Using Quantum ESPRESSO 7.5 with PBE+D3(BJ), we computed the volume per atom, electronic permittivity, band gap and density of 13 crystals of three elements. The results are listed in the table.

| crystal | structure | volume per atom (Å³) | electronic relative permittivity | band gap (eV) | density (g/cm³) |
|---|---|---|---|---|---|
| Cd2I3Cl | R-3m | 33.669 | 4.78 | 1.90 | 5.27 |
| InAgCl4 | C2/m | 25.062 | 3.62 | 1.79 | 4.02 |
| SrHI | P4/nmm | 24.874 | 4.55 | 3.08 | 4.80 |
| MgB2Cl8 | P-3m1 | 24.630 | 2.87 | 3.48 | 2.02 |
| BeBrCl | Ima2 | 24.293 | 2.87 | 5.78 | 2.83 |
| MgCdCl4 | P2/m | 23.805 | 3.19 | 3.82 | 3.24 |
| GaSBr | Pmmn | 22.931 | 6.43 | 1.45 | 4.39 |
| LiCuBr2 | P-4m2 | 21.772 | 4.12 | 1.81 | 4.39 |
| InBrO | Pmmn | 21.548 | 4.22 | 2.08 | 5.41 |
| BiClO | P4/nmm | 18.619 | 6.15 | 2.66 | 7.74 |
| MgSn3O4 | Amm2 | 17.337 | 6.45 | 0.91 | 5.32 |
| SiGeN2 | R3m | 13.190 | 6.36 | 1.74 | 4.05 |
| Be3CS | P3m1 | 10.092 | 8.62 | 1.48 | 2.34 |

Averaged over the 6 crystals that contain chlorine, the electronic permittivity was 3.91. For the other crystals it was 5.82. I found that a larger band gap usually went together with a lower electronic permittivity.

An exception to this was BiClO: its band gap (2.66 eV) was larger than that of InAgCl4 (1.79 eV), but its electronic permittivity (6.15) was higher than that of InAgCl4 (3.62). Another exception was SrHI compared with LiCuBr2. With 3.08 eV, SrHI had the larger band gap (against 1.81 eV for LiCuBr2), yet we obtained a higher electronic permittivity for SrHI, 4.55 against 4.12.